### Crystals of space group P4/mmm: longitudinal speed of sound and maximum zone-centre phonon frequency without LO shift

The table lists the longitudinal speed of sound and maximum zone-centre phonon frequency without LO shift of 7 crystals of space group P4/mmm, all calculated with PET-OMat-S in UPET.

\begin{tabular}{lrr}
\hline
crystal & longitudinal speed of sound (km/s) & max. phonon at Γ, no LO shift (cm⁻¹) \\
\hline
CrMoO6 & 7.8 & 675.4 \\
CsBe4P3 & 5.7 & 581.5 \\
Al3RhIr2 & 5.5 & 398.1 \\
Fe5Pd4Pt & 4.8 & 242.9 \\
MnGa2Ir & 4.2 & 217.5 \\
Mn2HgSi & 4.1 & 312.6 \\
AuPd2Sn & 3.7 & 158.5 \\
\hline
\end{tabular}

CrMoO6 has the highest maximum zone-centre phonon frequency without LO shift in the table, 675.4 cm⁻¹, while AuPd2Sn has the lowest, 158.5 cm⁻¹. Crystals with a higher longitudinal speed of sound tend to have a higher maximum zone-centre phonon frequency without LO shift as well, though not in every case. The trend fails for Fe5Pd4Pt and Mn2HgSi. Fe5Pd4Pt leads in longitudinal speed of sound, 4.8 km/s to 4.1 km/s, and yet its maximum zone-centre phonon frequency without LO shift of 242.9 cm⁻¹ is lower than the 312.6 cm⁻¹ of Mn2HgSi.